**Minimum direct gaps of crystals of space group R3**

HSE06@PBE calculations performed in GPAW provide the minimum direct gaps of the 10 crystals of space group R3 collected here. The calculations were performed on structures relaxed beforehand with r2SCAN. The mean atomic mass is not a result of the calculations but follows directly from the chemical formula.

| crystal | minimum direct gap (eV) | mean atomic mass (u) |
|---|---|---|
| K6NbSbSe8 | 2.40 | 67.56 |
| Mg2SiGeO6 | 6.81 | 24.53 |
| Zn3Al2S6 | 3.72 | 40.22 |
| LuAlGa2O6 | 5.23 | 43.74 |
| MgHfZnSnO6 | 5.10 | 48.29 |
| Al2GaInO6 | 5.16 | 33.45 |
| LuAlGa2Se6 | 0.99 | 81.52 |
| Ag3SBr | 1.89 | 87.11 |
| LuAl3O6 | 7.06 | 35.19 |
| MgHfCdGeO6 | 4.72 | 48.38 |

- Mean atomic mass and minimum direct gap are negatively correlated in this set: crystals whose mean atomic mass is higher mostly have a smaller minimum direct gap.
- The trend does not hold for MgHfZnSnO6 and Zn3Al2S6. Although the mean atomic mass of MgHfZnSnO6, 48.29 u, is higher than that of Zn3Al2S6, 40.22 u, the minimum direct gap of MgHfZnSnO6 (5.10 eV) is larger than that of Zn3Al2S6 (3.72 eV).
- LuAl3O6 and LuAlGa2Se6 mark the two ends of the minimum direct gap range, at 7.06 eV and 0.99 eV respectively.
- Separating the 6 crystals that contain oxygen from the others gives mean minimum direct gaps of 5.68 eV and 2.25 eV, respectively.